# Calculated elastic constant C44, elastic constant C33, volume per atom and longitudinal speed of sound for crystals of space group R-3m

We calculated elastic constant C44, elastic constant C33, volume per atom and longitudinal speed of sound for 12 crystals of space group R-3m with PET-OMAD-S, using UPET, and put the results in the table below.

| crystal | C44 (GPa) | C33 (GPa) | volume per atom (Å³) | longitudinal speed of sound (km/s) |
|---|---|---|---|---|
| LiBiTe2 | 19.20 | 39 | 28.4 | 2.794 |
| NaAg4Sb2 | 9.63 | 42 | 21.9 | 2.849 |
| KYTe2 | 19.92 | 46 | 34.2 | 3.370 |
| SnPbSe2 | 41.95 | 60 | 27.4 | 3.220 |
| Ba2CuIO2 | 10.72 | 61 | 27.1 | 3.382 |
| Mg4GaSb | 28.39 | 82 | 23.9 | 4.921 |
| AuSbS2 | 9.23 | 106 | 19.8 | 3.602 |
| CaSi2 | 44.56 | 125 | 21.9 | 7.058 |
| AuPd4 | 33.65 | 268 | 15.0 | 4.122 |
| Ta2Nb3C5 | 182.54 | 420 | 11.0 | 6.695 |
| YScAl2N4 | 117.21 | 459 | 10.5 | 8.757 |
| Si2Ge3SnN8 | 161.92 | 517 | 9.9 | 8.847 |

Of all the crystals listed, KYTe2 comes out with the largest volume per atom, 34.2 Å³, while Si2Ge3SnN8 has the smallest, 9.9 Å³. Crystals with a higher elastic constant C33 mostly have a smaller volume per atom. It doesn't hold for Ba2CuIO2 compared with NaAg4Sb2. Its elastic constant C33 is higher (61 GPa against 42 GPa), yet its volume per atom, at 27.1 Å³, is larger than that of NaAg4Sb2, at 21.9 Å³.